This record gives calculated entropy at 298 K, heat capacity at 300 K and elastic constant C11 for 10 crystals that contain indium. The calculations were run in UPET with PET-OMAD-S.

| crystal | structure | entropy at 298 K (J/(K·mol of atoms)) | isobaric heat capacity at 300 K (J/(K·mol of atoms)) | C11 (GPa) |
|---|---|---|---|---|
| GaIn2N3 | P-3m1 | 23.68 | 21.9 | 308 |
| ScInN2 | P-4m2 | 20.34 | 19.3 | 219 |
| InCuSe2 | I-42d | 40.56 | 24.0 | 74 |
| HfInPd2 | Heusler | 43.46 | 25.1 | 173 |
| InF3 | R-3c | 27.59 | 21.9 | 40 |
| ScGaInN3 | P3m1 | 20.72 | 20.7 | 342 |
| TiInAg2 | Heusler | 41.49 | 25.0 | 112 |
| ScGaIn2N4 | R-3m | 21.70 | 21.1 | 327 |
| InAs | rock salt | 45.53 | 25.1 | 151 |
| LiIn2Ru | Heusler | 33.82 | 23.6 | 130 |

Averaged over the 3 crystals that contain scandium, the heat capacity at 300 K was 20.4 J/(K·mol of atoms). For the rest it was 23.8 J/(K·mol of atoms). In most cases, the crystals with the higher heat capacity at 300 K also showed the higher entropy at 298 K.